Lattice parameter a and density for a set of crystals of space group R3 that contain tin

For 6 crystals of space group R3 that contain tin, we calculated the lattice parameter a and density with PET-MAD-S 1.6+D3(BJ) in UPET, and the results are collected in the table below. From the formula alone, the mean atomic mass is fixed, so it is not a computed result.

```json
[
  {"crystal": "Ru4Ge3Sn", "a (Å)": 6.880, "density (g/cm³)": 10.317, "mean atomic mass (u)": 93},
  {"crystal": "LiSn2BiO6", "a (Å)": 5.552, "density (g/cm³)": 7.338, "mean atomic mass (u)": 55},
  {"crystal": "ZnCdSn2O6", "a (Å)": 5.388, "density (g/cm³)": 7.062, "mean atomic mass (u)": 51},
  {"crystal": "Sn3Se5S", "a (Å)": 6.581, "density (g/cm³)": 5.652, "mean atomic mass (u)": 87},
  {"crystal": "Sn3Se4S2", "a (Å)": 6.532, "density (g/cm³)": 5.438, "mean atomic mass (u)": 82},
  {"crystal": "Zn2GeSnS6", "a (Å)": 6.231, "density (g/cm³)": 4.535, "mean atomic mass (u)": 51}
]
```

Ru4Ge3Sn shows the largest lattice parameter a in the set, 6.880 Å, and ZnCdSn2O6 the smallest, 5.388 Å. A larger lattice parameter a is, for most entries, accompanied by a higher mean atomic mass. For Zn2GeSnS6 and LiSn2BiO6, the trend does not hold: the lattice parameter a is 6.231 Å for Zn2GeSnS6 and 5.552 Å for LiSn2BiO6, whereas the mean atomic mass is 51 u and 55 u, respectively, so the mean atomic mass of Zn2GeSnS6 is lower. The 3 crystals that contain sulfur have a mean lattice parameter a of 6.448 Å, compared with 5.940 Å for the rest.